### Volume per atom and density of elemental crystals

Values for volume per atom and density of 14 elemental crystals come from r2SCAN+rVV10 calculations run in VASP 6.6.1.

```
crystal        volume per atom (Å³)  density (g/cm³)
In (I4/mmm)                    25.8              7.4
Mg (Cmcm)                      22.5              1.8
Mg (C2/m)                      22.5              1.8
Si (P6/mmm)                    14.8              3.1
In (fcc)                       25.7              7.4
Si (I4_1/amd)                  15.2              3.1
Nb (fcc)                       18.6              8.3
As (R-3m)                      21.9              5.7
W (fcc)                        16.2             18.9
Pb (fcc)                       30.6             11.2
Al (P-1)                       16.1              2.8
Ag (fcc)                       17.0             10.6
Se (P3_121)                    27.0              4.9
Pt (fcc)                       15.2             21.3
```

The largest volume per atom belongs to Pb (30.6 Å³) and the smallest to Si (P6/mmm) (14.8 Å³). Sorting by the volume per atom does not sort the density in any clear way.

Mean atomic mass in u divided by volume per atom in Å³, times 1.6605, gives the density in g/cm³. With almost equal volume per atom (16.2 Å³ and 16.1 Å³), W and Al still differ clearly in density (18.9 g/cm³ and 2.8 g/cm³).